# Elastic constant C12, mean nearest-neighbour distance and elastic constant C44 for crystals that contain scandium

The following table gives elastic constant C12, mean nearest-neighbour distance and elastic constant C44 for 12 crystals that contain scandium. These are calculated values, obtained with CP2K at the LDA level.

```
crystal      structure  C12 (GPa)  mean nearest-neighbour distance (Å)  C44 (GPa)
ScAlIn2O6        P-6m2      170.4                                1.985      85.42
ScN        zinc blende      143.7                                2.080      72.32
YSc2InN4        I4/mmm      108.0                                2.285     130.81
ScN          rock salt      107.9                                2.216     174.34
Sc4CN3           Pm-3m      107.8                                2.236     145.49
ScInN2           P-4m2       84.2                                2.094      61.47
ScCd         CsCl type       75.0                                2.982      67.39
Sc2SeO2         I4/mmm       69.4                                2.247      11.17
Sc3InB           Pm-3m       47.0                                2.480      54.65
Sc3PbB           Pm-3m       28.5                                2.474      65.36
Sc2Se3            R-3m       27.0                                2.611      11.51
ScI3             P-31m       10.5                                2.837       5.50
```

The largest mean nearest-neighbour distance belongs to ScCd (2.982 Å) and the smallest to ScAlIn2O6 (1.985 Å). Crystals whose elastic constant C12 is higher mostly show a smaller mean nearest-neighbour distance. YSc2InN4 and ScInN2 are an exception: the elastic constant C12 of YSc2InN4 is higher (108.0 GPa against 84.2 GPa), but its mean nearest-neighbour distance of 2.285 Å is larger than that of ScInN2 (2.094 Å). ScCd and Sc3PbB should be flagged as well. In spite of the higher elastic constant C12 of ScCd (75.0 GPa, compared with 28.5 GPa for Sc3PbB), the mean nearest-neighbour distance of ScCd is larger, at 2.982 Å against 2.474 Å.